**Crystals of space group P2 that contain oxygen: lattice parameter b, Young's modulus and lattice parameter c**

The table below lists lattice parameter b, Young's modulus and lattice parameter c for 7 crystals of space group P2 that contain oxygen. All values were calculated with PET-OMAD-S in UPET.

```
crystal	b (Å)	Young's modulus (GPa)	c (Å)
TaVAl2O8	5.4186	225.12	4.801
TaAl2SbO8	5.4416	268.60	4.900
TaAl2BiO8	5.5082	225.35	4.954
LiAlW2O8	5.5906	166.59	4.849
YScTa2O8	5.6367	122.89	5.173
MgZnW2O8	5.6966	150.99	4.921
CaZnW2O8	5.8356	80.46	5.006
```

Crystals with a larger lattice parameter b mostly have a lower Young's modulus. It is a tendency, not a strict rule. Compare TaAl2SbO8 with TaVAl2O8. TaAl2SbO8 has the larger lattice parameter b of the two, 5.4416 Å against 5.4186 Å. Its Young's modulus is still higher, 268.60 GPa against 225.12 GPa. The Young's modulus of TaAl2SbO8 is the highest here, 268.60 GPa. The Young's modulus of CaZnW2O8 is the lowest, 80.46 GPa. The 4 crystals that contain aluminium have a mean Young's modulus of 221.42 GPa. The others average 118.11 GPa.